For 8 films with (110) faces, the maximum atomic spin moment, mean nearest-neighbour distance and surface energy were calculated with PBEsol using VASP, and the results are collected in the table below.

| crystal | crystal structure | film | max. spin moment of an atom (μB) | mean nearest-neighbour distance (Å) | surface energy (J/m²) |
|---|---|---|---|---|---|
| FeNi3B2(110) | Fmm2 | 5.4 Å | 2.49 | 2.017 | 2.80 |
| Cs2NiO2(110) | I4/mmm | 12.3 Å | 1.19 | 2.203 | 0.15 |
| VNiSi(110) | half-Heusler | 7.7 Å | 0.00 | 2.295 | 2.18 |
| Co(110) | fcc | 9.8 Å | 1.82 | 2.370 | 2.89 |
| CoNi(110) | P4/mmm | 5.1 Å | 1.90 | 2.398 | 2.83 |
| Al2CoRu(110) | P4/mmm | 6.2 Å | 0.58 | 2.474 | 2.48 |
| TiAg2Au(110) | P4/mmm | 4.8 Å | 1.00 | 2.780 | 1.14 |
| HoSb(110) | rock salt | 4.3 Å | 3.58 | 3.017 | 0.64 |

In terms of surface energy, Co(110) (2.89 J/m²) and Cs2NiO2(110) (0.15 J/m²) mark the two ends of the range. In this table the surface energy and the mean nearest-neighbour distance vary without any obvious connection to one another. If the table is divided according to whether the crystals contain cobalt, the 3 that do have a mean surface energy of 2.73 J/m² and the rest 1.38 J/m².